Here are the calculated density of states near the Fermi level and work function of 12 films with (001) faces that contain silicon. Method: PBE, run in CP2K 2026.2. Geometries were taken from an earlier relaxation with PBEsol.

```
crystal         crystal structure                     film  DOS within 0.2 eV of the Fermi level (states/eV per atom)  work function (eV)
NbSi2(001)                 I4/mmm                   12.3 Å                                                      0.353                 4.4
CoNi2Si6(001)                Immm                   17.0 Å                                                      0.164                 4.8
TiNi2Si3(001)                   –   8 Å, Ti at the surface                                                      0.774                 3.7
BaSi(001)                    Cmcm                    6.1 Å                                                      1.089                 2.6
TiSi2(001)                   Cmcm                    3.6 Å                                                      0.664                 4.4
TiSiGe(001)                  C2/c                   10.8 Å                                                      0.651                 4.0
HfTiSi4(001)                 P2/c                    6.3 Å                                                      0.430                 4.3
CoNi3Si4(001)                   –  11 Å, Co at the surface                                                      0.361                 4.3
NiPdSi2(001)               P2_1/m                   17.5 Å                                                      0.381                 4.7
Ni3SiGe2(001)                   –   9 Å, Si at the surface                                                      0.457                 4.4
NiPdSiGe(001)              P2_1/m                   18.0 Å                                                      0.362                 4.6
HfTaNbSi6(001)                  –  13 Å, Hf at the surface                                                      0.575                 3.5
```

In most cases, the crystal with the higher density of states near the Fermi level has the smaller work function. Not all crystals follow this. NiPdSi2(001) has a higher density of states near the Fermi level than NbSi2(001), 0.381 states/eV per atom against 0.353 states/eV per atom. Its work function, 4.7 eV, is still larger than the 4.4 eV of NbSi2(001).

TiSi2(001) and HfTiSi4(001) are also an exception. TiSi2(001) has the higher density of states near the Fermi level (0.664 states/eV per atom against 0.430 states/eV per atom), but its work function is larger: 4.4 eV against 4.3 eV. In density of states near the Fermi level, CoNi2Si6(001) sits at the bottom with 0.164 states/eV per atom. BaSi(001) sits at the top with 1.089 states/eV per atom.